Crystals of space group Fm-3m that contain iodine and their formation energy and lattice parameter a

I ran r2SCAN calculations in GPAW for 11 crystals of space group Fm-3m that contain iodine. The table gives their formation energy and lattice parameter a.

| crystal | formation energy (eV/atom) | a (Å) |
|---|---|---|
| Li8ICl7 | -1.9575 | 10.5202 |
| Cs2ZrI6 | -1.6562 | 11.8260 |
| Li8I7Cl | -1.5431 | 11.8812 |
| Rb2SnI6 | -1.1851 | 11.7047 |
| K2TaI6 | -1.1628 | 11.4106 |
| Cs2PtI6 | -1.1383 | 11.5803 |
| Cs2TeI6 | -1.1270 | 11.8980 |
| Rb2PtI6 | -1.0835 | 11.3872 |
| K2PtI6 | -1.0350 | 11.2704 |
| K2CuPbI6 | -1.0119 | 11.7929 |
| Na2PtI6 | -0.8172 | 11.1594 |

Formation energy and lattice parameter a don't seem to be related here in any clear way. Split the table by whether the crystals contain caesium. The 3 that do average 11.7681 Å in lattice parameter a, the others 11.3908 Å. Moving one element down its group, we get Na2PtI6 11.1594 Å, K2PtI6 11.2704 Å, Rb2PtI6 11.3872 Å, Cs2PtI6 11.5803 Å. The lattice parameter a is higher at each step. The largest lattice parameter a belongs to Cs2TeI6, with 11.8980 Å. The smallest belongs to Li8ICl7, with 10.5202 Å.